Listed here are 9 point defects in crystals that contain arsenic with their maximum shift of a host atom and maximum gap near the Fermi level. The values were calculated with r2SCAN+rVV10, using the unnamed plane-wave code.

| crystal | crystal structure | defect | max. shift of a host atom (Å) | max. gap near the Fermi level (eV) |
|---|---|---|---|---|
| AlIn2As2P | Imm2 | Al interstitial, cell of 31 atoms | 0.243 | 0.445 |
| LiAsSe2 | C2/m | Se vacancy (6-fold site), cell of 31 atoms | 0.423 | 0.263 |
| Al2In3As5 | R3m | In-on-Al antisite (site 1 of 2), cell of 40 atoms | 0.146 | 0.750 |
| Ga2InSbAs2 | Imm2 | Ga vacancy, −1% biaxial strain in the (001) plane, cell of 29 atoms | 0.508 | 0.224 |
| Tl3AsSe3 | R3m | Tl interstitial, cell of 29 atoms | 0.690 | 0.809 |
| Al4Ga3AsP6 | R3m | Cu interstitial, cell of 57 atoms | 0.070 | 1.003 |
| Al4Ga4Sb5As3 | Cm | Ga vacancy (site 2 of 4), cell of 31 atoms | 0.573 | 0.207 |
| Al4In3As7 | R3m | H interstitial, cell of 43 atoms | 0.562 | 1.226 |
| Ga3In4AsP6 | Cm | P-on-In antisite (site 3 of 4), cell of 28 atoms | 0.302 | 0.444 |

No crystal in the table exceeds the maximum gap near the Fermi level of the H interstitial in Al4In3As7, which is 1.226 eV, and none falls below that of the Ga vacancy in Al4Ga4Sb5As3, which is 0.207 eV. The maximum gap near the Fermi level and the maximum shift of a host atom show no clear relation in this table.